The table lists the calculated work function, density of states near the Fermi level and mean nearest-neighbour distance of 9 films that contain niobium. All values were obtained with r2SCAN in the unnamed code.

| crystal | crystal structure | film | work function (eV) | DOS within 0.2 eV of the Fermi level (states/eV per atom) | mean nearest-neighbour distance (Å) |
|---|---|---|---|---|---|
| NbWMo(001) | – | 10 Å, Mo at the surface | 3.8 | 1.4 | 2.71 |
| Nb8Au(101) | I4/mmm | 6.4 Å | 3.7 | 1.0 | 2.68 |
| Nb3Si3GeAs2(100) | – | 10 Å, Ge at the surface | 4.5 | 0.5 | 2.57 |
| Nb2AlC(10-10) | P6_3/mmc | 8.0 Å | 4.2 | 0.6 | 2.29 |
| NbNi4P2(001) | P4_2/mnm | 3.5 Å | 4.7 | 0.8 | 2.28 |
| TaNb3V2C6(100) | C2/m | 9.2 Å | 4.1 | 0.4 | 2.10 |
| Nb4CN(010) | P2_1/m | 4.7 Å | 3.5 | 0.7 | 2.07 |
| NbB(001) | Cmcm | 9.5 Å | 3.4 | 0.3 | 2.07 |
| Ta2NbO6(10-10) | P-3m1 | 12.6 Å | 4.1 | 0.3 | 1.97 |

Where the density of states near the Fermi level is higher, the mean nearest-neighbour distance is mostly larger too. This trend is not followed by NbNi4P2(001) and Nb3Si3GeAs2(100). For NbNi4P2(001), the density of states near the Fermi level is 0.8 states/eV per atom and the mean nearest-neighbour distance is 2.28 Å, while for Nb3Si3GeAs2(100) they are 0.5 states/eV per atom and 2.57 Å. Thus the density of states near the Fermi level of NbNi4P2(001) is higher, but its mean nearest-neighbour distance is smaller.